### Distance to the site's neighbours and change in volume per atom in a set of point defects in crystals that contain germanium

Here we have 16 point defects in crystals that contain germanium, and for each of them the distance to the site's neighbours and change in volume per atom as calculated with CHGNet 0.3.0. The calculations were run in the chgnet package.

| crystal | crystal structure | defect | mean distance to neighbours (Å) | change in volume (%) |
|---|---|---|---|---|
| HfGe | P-3m1 | 5.56% As | 2.5252 | -1.8 |
| SiGe | zinc blende | 12.5% As | 2.4330 | -0.5 |
| Si2Ge3 | R3m | 5.56% P | 2.4124 | -0.5 |
| PdPt3Si2Ge2 | Pm | 12.5% Al | 2.7518 | -0.2 |
| Cu3Ge | P-6m2 | 16.7% Fe | 2.6471 | 0.0 |
| Si5Ge | Imm2 | Ga-doped, cell of 30 atoms | 2.4652 | 0.0 |
| SiGeSn | P3m1 | Sb-doped, cell of 24 atoms | 2.6196 | 0.1 |
| Si4Ge | Cm | 25% Ga | 2.4622 | 0.2 |
| SiGe5N8 | Pm | Al-doped, cell of 28 atoms | 1.8721 | 0.2 |
| SiGe5 | Cm | 11.1% Ga, +1.5% biaxial strain in the (11-20) plane | 2.5162 | 0.3 |
| Si2GeC | Pmn2_1 | 6.25% Al | 2.0220 | 0.8 |
| Hf2GeO6 | C222 | 16.7% N | 2.0135 | 1.8 |
| Si7Ge | Cm | 7.14% Al | 2.4762 | 1.8 |
| BaTiGe | P4/nmm | 25% In, −1.6% biaxial strain in the (001) plane | 2.8542 | 2.0 |
| MoGe2 | Pnma | 6.25% Sb | 2.9675 | 2.1 |
| SiGe2 | I-4m2 | 12.5% Sb | 2.6175 | 4.0 |

Between the change in volume per atom and the distance to the site's neighbours there is no clear relation in this table.